# Computed values for point defects in crystals that contain carbon: distance to the site's neighbours, maximum gap near the Fermi level and change in volume per atom

Calculations with PBEsol, performed in VASP 6.6.1, provide the distance to the site's neighbours, maximum gap near the Fermi level and change in volume per atom of 10 point defects in crystals that contain carbon, which are shown in the table.

<table>
<tr><th>crystal</th><th>crystal structure</th><th>defect</th><th>mean distance to neighbours (Å)</th><th>max. gap near the Fermi level (eV)</th><th>change in volume (%)</th></tr>
<tr><td>CO2</td><td>Ima2</td><td>12.5% P</td><td>1.936</td><td>2.271</td><td>16.31</td></tr>
<tr><td>GeC3O8</td><td>C2</td><td>B-doped, cell of 24 atoms</td><td>1.474</td><td>4.081</td><td>2.73</td></tr>
<tr><td>GeSiC2</td><td>P-4m2</td><td>B-doped, cell of 32 atoms</td><td>1.966</td><td>1.036</td><td>1.43</td></tr>
<tr><td>SnC</td><td>P6_3mc</td><td>6.25% N</td><td>2.199</td><td>0.247</td><td>0.25</td></tr>
<tr><td>CdCO3</td><td>R-3c</td><td>25% B</td><td>1.368</td><td>2.622</td><td>0.11</td></tr>
<tr><td>Si6GeC5</td><td>R3</td><td>As-doped, cell of 48 atoms</td><td>2.259</td><td>1.422</td><td>-0.17</td></tr>
<tr><td>ZrSiC2</td><td>P3m1</td><td>Sc-doped, cell of 32 atoms</td><td>2.153</td><td>0.794</td><td>-0.52</td></tr>
<tr><td>SiC3</td><td>R3m</td><td>O-doped, −0.75% biaxial strain in the (0001) plane, cell of 28 atoms</td><td>1.998</td><td>0.430</td><td>-0.68</td></tr>
<tr><td>AlAuC2N4</td><td>C2/m</td><td>16.7% B</td><td>1.341</td><td>2.188</td><td>-1.67</td></tr>
<tr><td>Si4GeC5</td><td>Imm2</td><td>25% B</td><td>1.726</td><td>0.929</td><td>-6.90</td></tr>
</table>

The largest distance to the site's neighbours in the table belongs to As-doped Si6GeC5 (2.259 Å), while AlAuC2N4 with 16.7% B has the smallest (1.341 Å). A larger maximum gap near the Fermi level usually goes together with a smaller distance to the site's neighbours in this table. The comparison of As-doped Si6GeC5 with O-doped SiC3 runs against this pattern. Although As-doped Si6GeC5 has a larger maximum gap near the Fermi level (1.422 eV versus 0.430 eV), its distance to the site's neighbours of 2.259 Å is larger than that of O-doped SiC3 (1.998 Å). B-doped GeC3O8 also departs from the tendency. Its maximum gap near the Fermi level of 4.081 eV is larger than the 2.188 eV of AlAuC2N4 with 16.7% B, yet its distance to the site's neighbours, 1.474 Å, is larger than that of AlAuC2N4 with 16.7% B, which is 1.341 Å. Grouping the table shows a difference in distance to the site's neighbours: a mean of 2.020 Å for the 5 crystals that contain silicon, and 1.664 Å for the rest.